Results for crystals that contain zirconium: mean nearest-neighbour distance and minimum direct gap

The table below lists the mean nearest-neighbour distance and minimum direct gap of 11 crystals that contain zirconium, all of which were calculated with HSE06 in the unnamed plane-wave code.

```
crystal     structure  mean nearest-neighbour distance (Å)  minimum direct gap (eV)
ZrTiO4             Pc                                1.905                     4.69
Zr2TiGeO8        Cmm2                                1.945                     3.85
ScZrTaO6       P4_2nm                                2.011                     5.12
MgZrO3           Imma                                2.035                     4.78
MgZrO3            R-3                                2.037                     6.34
ZrO2         P4_2/mnm                                2.099                     5.28
Ba3ZrTi2O9      P-3m1                                2.157                     3.79
SrZrO3           Imma                                2.173                     5.31
ZrCdN2           P3m1                                2.187                     2.41
Ba2ZrO4        I4/mmm                                2.249                     4.81
Ba3Zr2HfO9      P-3m1                                2.265                     5.08
```

Among these crystals, Ba3Zr2HfO9 has the largest mean nearest-neighbour distance, at 2.265 Å, while ZrTiO4 has the smallest, at 1.905 Å. No consistent trend links the mean nearest-neighbour distance to the minimum direct gap across these crystals.